The table lists longitudinal speed of sound and shear modulus for 9 crystals that contain magnesium, calculated with SevenNet-l3i5 in SevenNet.

```
crystal     structure  longitudinal speed of sound (km/s)  shear modulus (GPa)
Mg3ZnSi4N8       R-3m                                9.36               119.98
MgO         rock salt                                8.77                99.47
Mg2ZnCdO4      P4/mmm                                6.75                68.09
K2MgZnF6        Fm-3m                                5.92                37.30
RbKMg2F6       P4/mmm                                5.87                41.42
Mg14SiAs         Amm2                                4.60                 7.92
RbMg2BO3F2        R32                                4.51                16.34
MgGa2Se2S2         C2                                4.00                18.46
MgZnCdTe3        P3m1                                3.36                13.88
```

Crystals with a higher shear modulus mostly have a higher longitudinal speed of sound. The comparison between MgGa2Se2S2 and Mg14SiAs breaks the pattern. The shear modulus is 18.46 GPa for MgGa2Se2S2 and 7.92 GPa for Mg14SiAs, but the longitudinal speed of sound of MgGa2Se2S2, 4.00 km/s, is lower than the 4.60 km/s found for Mg14SiAs. The shear modulus is highest for Mg3ZnSi4N8 and lowest for Mg14SiAs, at 119.98 GPa and 7.92 GPa.